The table lists the band gaps of 15 crystals that contain bismuth, calculated with PBE+D3(BJ) in GPAW 26.7.0. The mean atomic mass needs no calculation of the crystal. The formula gives it.

```
crystal       structure  mean atomic mass (u)  band gap (eV)
TiZnBi2O6          P4mm                    63           1.64
YBiO3              Pmm2                    69           1.31
AgBiP2Se6           R-3                    85           1.18
NbBiSe2S2          P3m1                    87           0.00
ScBi2SbTe3S3         Cm                   106           0.61
InBiSe3            C2/m                   112           0.43
BiSbTeSeS          P2/m                   114           0.58
Bi3SbTe3S3           Cm                   123           0.54
In2Bi2Te3Se3         Cm                   127           0.00
ScIn2Bi2As        P-6m2                   128           0.00
Bi4TeSe5           C2/m                   136           0.22
InBi2SbTe6           Cm                   142           0.00
TaBiTe4           P-6m2                   150           0.00
GaInBi2           P-4m2                   151           0.00
Bi4TeSe2           C2/m                   160           0.00
```

Crystals with a higher mean atomic mass mostly have a smaller band gap. Bi3SbTe3S3 and NbBiSe2S2 go against it. Although the mean atomic mass of Bi3SbTe3S3 (123 u) is higher than that of NbBiSe2S2 (87 u), its band gap (0.54 eV) is larger than the 0.00 eV of NbBiSe2S2. Those that contain indium, 5 in all, average 0.09 eV in band gap. The remaining crystals average 0.61 eV. Band gaps calculated with PBE+D3(BJ) are usually smaller than measured ones.